Density and density of states near the Fermi level across a set of crystals of space group I4/m

Using GPAW 26.7.0 with PBEsol, I calculated the density and density of states near the Fermi level of 13 crystals of space group I4/m, as listed below. I took the mean atomic mass directly from the formula, as it did not come out of the calculations.

| crystal | density (g/cm³) | DOS within 0.2 eV of the Fermi level (states/eV per atom) | mean atomic mass (u) |
|---|---|---|---|
| Al4Cu | 3.8 | 0.356 | 34 |
| Al4Co | 4.0 | 0.468 | 33 |
| Ba2CuTeSe6 | 5.6 | 0.242 | 94 |
| Sr2TiRuO6 | 5.9 | 0.284 | 42 |
| BaFe2Se4 | 6.0 | 0.733 | 81 |
| Ca2FePbO6 | 6.1 | 0.534 | 44 |
| Ba2CuWSe6 | 6.6 | 0.643 | 100 |
| Zr5Te4 | 7.4 | 0.602 | 107 |
| AlNi4 | 8.0 | 1.377 | 52 |
| Lu2TiAlO6 | 8.3 | 0.514 | 52 |
| NbNi4 | 9.4 | 1.116 | 66 |
| AlPd4 | 10.4 | 0.601 | 91 |
| AlPt4 | 18.1 | 1.045 | 161 |

Crystals with a higher density mostly had a higher density of states near the Fermi level as well. This did not hold for Lu2TiAlO6 compared with BaFe2Se4. With a higher density of 8.3 g/cm³ against 6.0 g/cm³, Lu2TiAlO6 still had a lower density of states near the Fermi level, 0.514 states/eV per atom against 0.733 states/eV per atom. In terms of density, AlPt4 was at the top with 18.1 g/cm³ and Al4Cu at the bottom with 3.8 g/cm³. With only one element replaced by the next one down its group, the density went up each time (AlNi4 8.0 g/cm³, AlPd4 10.4 g/cm³, AlPt4 18.1 g/cm³).